## Films that contain aluminium and their calculated electron affinity, ionisation energy, minimum direct gap and surface energy

The table lists the electron affinity, ionisation energy, minimum direct gap and surface energy of 9 films that contain aluminium, calculated with r2SCAN in VASP.

```
crystal,crystal structure,film,electron affinity (eV),ionisation energy (eV),minimum direct gap (eV),surface energy (J/m²)
InAlN2(010),Pna2_1,6.6 Å,4.0,5.660,1.6,1.94
Al4GaAs5(010),Cm,8.0 Å,4.1,5.577,1.8,0.82
AlGa4P5(11-20),R3m,5.8 Å,5.0,5.716,0.8,1.00
Al2In2P3N(11-20),P3m1,7.7 Å,4.1,5.617,1.5,0.73
AlInP2(11-20),R3m,9.9 Å,4.3,5.649,1.6,0.80
AlGa2As3(010),Imm2,12.1 Å,4.1,5.367,1.8,0.70
ZnAlSbTe(11-20),R3m,6.5 Å,4.5,5.314,0.9,0.51
AlBN2(010),Pmc2_1,15.1 Å,2.9,5.398,2.6,3.07
Al2SbP(11-20),R3m,16.6 Å,4.2,4.956,1.2,0.62
```

Across the table, ionisation energy and surface energy tend to increase together: crystals with a higher ionisation energy mostly have a higher surface energy. AlInP2(11-20) and AlBN2(010) depart from this tendency. AlInP2(11-20) has the higher ionisation energy (5.649 eV against 5.398 eV), yet its surface energy (0.80 J/m²) is lower than that of AlBN2(010) (3.07 J/m²).